Listed here are the elastic constant C44, formation energy and longitudinal speed of sound of 7 crystals that contain lead, each value calculated with PET-OMAD-S in UPET 0.3.1.

<table>
<tr><th>crystal</th><th>structure</th><th>C44 (GPa)</th><th>formation energy (eV/atom)</th><th>longitudinal speed of sound (km/s)</th></tr>
<tr><td>Ge2SnPb2</td><td>R3m</td><td>12</td><td>0.2197</td><td>2.8</td></tr>
<tr><td>NaPb3</td><td>Cu3Au type</td><td>17</td><td>-0.1298</td><td>2.3</td></tr>
<tr><td>Na2CdPb</td><td>F-43m</td><td>19</td><td>-0.1519</td><td>2.6</td></tr>
<tr><td>LiPb</td><td>CsCl type</td><td>13</td><td>-0.2969</td><td>2.5</td></tr>
<tr><td>Sn4PbSe5</td><td>I4/mmm</td><td>9</td><td>-0.4593</td><td>3.4</td></tr>
<tr><td>YPd2Pb</td><td>Heusler</td><td>39</td><td>-0.7058</td><td>3.6</td></tr>
<tr><td>MgSnPbSe3</td><td>P3m1</td><td>38</td><td>-0.7175</td><td>3.6</td></tr>
</table>

Of the crystals listed, Ge2SnPb2 has the highest formation energy (0.2197 eV/atom) and MgSnPbSe3 the lowest formation energy (-0.7175 eV/atom). As a rule, the formation energy falls as the longitudinal speed of sound rises in this table, though not in every case. The tendency does not hold for Ge2SnPb2 and LiPb. The longitudinal speed of sound of Ge2SnPb2 is higher (2.8 km/s against 2.5 km/s), but its formation energy (0.2197 eV/atom) is higher than that of LiPb (-0.2969 eV/atom).